## Calculated refractive index and band gap for crystals that contain tin

Entries: 6 crystals that contain tin. Columns: refractive index and band gap, as calculated with r2SCAN in the unnamed plane-wave code. Geometries come from an earlier relaxation with PBEsol. The mean atomic mass follows directly from the formula and is not a calculated value.

```
crystal,structure,long-wavelength refractive index,mean atomic mass (u),band gap (eV)
Li2CdSnS4,Pmn2_1,2.2,46.66,2.48
Ge2SnN4,R3m,2.6,45.71,1.39
TiSn3O8,I-42m,2.3,44.33,2.51
Li4Cd2GeSnS8,Pm,2.1,43.77,2.63
SiGe4SnN8,R3m,2.5,39.24,2.03
Si2SnC3,Imm2,2.7,35.15,1.40
```

Where the refractive index is higher, the band gap is smaller in most cases. The comparison between TiSn3O8 and Li2CdSnS4 breaks the pattern. The refractive index is 2.3 for TiSn3O8 and 2.2 for Li2CdSnS4, but the band gap of TiSn3O8, 2.51 eV, is larger than the 2.48 eV found for Li2CdSnS4. The refractive index is highest for Si2SnC3 and lowest for Li4Cd2GeSnS8, at 2.7 and 2.1.